### Crystals of space group Cm: mean nearest-neighbour distance, formation energy and effective electron mass

For 19 crystals of space group Cm I calculated the mean nearest-neighbour distance, formation energy and effective electron mass with r2SCAN, using VASP 6.6.1. The results are in the table below.

```
crystal        mean nearest-neighbour distance (Å)  formation energy (eV/atom)  electron mass (mₑ)
BaSrTi2O6                                     2.07                      −3.474                0.82
Zn2Al3GaO8                                    1.90                      −2.591                0.33
AlGaIn2O6                                     1.94                      −2.182                0.25
ScAl3N4                                       1.91                      −1.671                0.33
Ta3BiN4O4                                     1.97                      −1.511                1.76
ScAl4Ga3N8                                    1.91                      −1.294                0.28
Zn2SeS                                        2.36                      −0.902                0.16
ScAl2In3N6                                    2.01                      −0.862                0.22
Cd4Te2SeS                                     2.66                      −0.639                0.10
Zn2BeHg3S6                                    2.32                      −0.544                0.13
Al2Ga3InAs5P                                  2.44                      −0.500                0.08
AlGa3InAs3P2                                  2.41                      −0.487                0.09
Al2Ga5InAs8                                   2.46                      −0.483                0.07
Al3GaIn2SbAs5                                 2.50                      −0.445                0.08
Ga5In2As7                                     2.48                      −0.422                0.03
CdHgPbTe2Se                                   2.77                      −0.410                0.25
Al5Ga3Sb3As5                                  2.50                      −0.405                0.08
Ga3SbAsP                                      2.43                      −0.368                0.06
AlGaSbP                                       2.45                      −0.363                0.23
```

As a rule, the higher the formation energy, the larger the mean nearest-neighbour distance, although the trend is not strict. One case against the trend: for Ga3SbAsP the formation energy is −0.368 eV/atom and the mean nearest-neighbour distance is 2.43 Å, for Cd4Te2SeS the formation energy is −0.639 eV/atom and the mean nearest-neighbour distance is 2.66 Å. The higher formation energy here comes with the smaller mean nearest-neighbour distance. The 4 crystals that contain oxygen have a mean formation energy of −2.440 eV/atom. The others average −0.653 eV/atom.